We ran PBEsol calculations in the unnamed code for 12 crystals that contain fluorine and report their volume per atom and net spin moment per atom in the following table.

```
crystal,structure,volume per atom (Å³),net moment per atom (μB)
Eu3In2O5F2,I4/mmm,15.4,1.727
MnCoF4,Cmmm,12.2,1.332
KCrF3,I4/mcm,14.0,0.800
KFeF3,I4/mcm,13.6,0.800
Cr2GeO4F2,Pnma,10.9,0.667
V6O7F5,C2,10.5,0.611
LiVF3,P6_3/mmc,16.2,0.600
NaLiCr2F8,Immm,11.8,0.500
BaMnF6,R-3m,13.6,0.375
CrCdF6,R-3,13.6,0.250
K2CuF4,I4/mmm,15.0,0.000
KFeF3,cubic perovskite,13.6,0.000
```

The volume per atom ranges from 10.5 Å³ for V6O7F5 to 16.2 Å³ for LiVF3. Sorting by the volume per atom does not put the net spin moment per atom in any recognisable order here.